The table lists the mean nearest-neighbour distance, Young's modulus, density and transverse speed of sound of 9 crystals that contain nitrogen. All values were calculated with PBEsol in VASP.

| crystal | mean nearest-neighbour distance (Å) | Young's modulus (GPa) | density (g/cm³) | transverse speed of sound (km/s) |
|---|---|---|---|---|
| AlIn5As3N3 (P3m1) | 2.2940 | 84 | 5.88 | 2.31 |
| Y2AlInN4 (P-4m2) | 2.1149 | 118 | 5.32 | 2.87 |
| Mg2Ni3N (R-3m) | 2.3058 | 148 | 5.80 | 3.10 |
| AlSnBrN2 (I-4m2) | 2.0310 | 160 | 5.44 | 3.39 |
| Hf2TiCN2 (P3m1) | 2.1973 | 451 | 11.22 | 4.06 |
| Y3Sc2InN6 (P2/m) | 2.3200 | 291 | 5.91 | 4.47 |
| Sc2AlInN4 (R-3m) | 2.1897 | 311 | 5.51 | 4.74 |
| Al4P3N (Pm-3m) | 2.4248 | 182 | 3.13 | 4.82 |
| Al2B2P3N (Fmm2) | 1.8644 | 203 | 2.83 | 5.34 |

Crystals with a higher transverse speed of sound mostly have a higher Young's modulus as well. Compare Al4P3N with Hf2TiCN2. Al4P3N has the higher transverse speed of sound of the two, 4.82 km/s against 4.06 km/s. Its Young's modulus is still lower, 182 GPa against 451 GPa. This pair is an exception. The transverse speed of sound ranges from 2.31 km/s for AlIn5As3N3 to 5.34 km/s for Al2B2P3N.

The results do not establish that all of these crystals can be made. Several may exist only on paper.